# The effective electron mass and volume per atom of crystals of three elements from calculations

For 14 crystals of three elements, we compute the effective electron mass and volume per atom with r2SCAN, using VASP, and collect the results in the table below.

```
crystal                     electron mass (mₑ)  volume per atom (Å³)
VGaO4 (Cmmm)                             0.823                 9.854
Mg3Al2N4 (C2/c)                          0.293                10.736
ZrGeO4 (Cmmm)                            0.398                11.169
Sc5InN6 (Cmmm)                           0.306                11.685
ScInN2 (P2/m)                            0.480                12.088
Mg5CdO6 (Cm)                             0.358                12.496
Hf2Pb3O7 (I4/mmm)                        0.414                14.799
B3Sb2As (Imm2)                           0.297                16.602
Zn2BeS3 (R3m)                            0.240                17.848
Cd2PbS3 (P-3m1)                          0.237                22.267
LuAgSe2 (P2_12_12_1)                     0.694                23.950
Cd7Se3S4 (R3m)                           0.123                26.892
BaMoSe4 (I4_1/a)                         1.029                32.478
RbCaBr3 (cubic perovskite)               0.376                36.692
```

The largest effective electron mass we find is that of BaMoSe4, 1.029 mₑ, and the smallest effective electron mass is that of Cd7Se3S4, 0.123 mₑ. We find no clear connection between the effective electron mass and the volume per atom of these crystals. Taking the 3 crystals that contain sulfur as one group, we obtain a mean effective electron mass of 0.200 mₑ. The other crystals give 0.497 mₑ.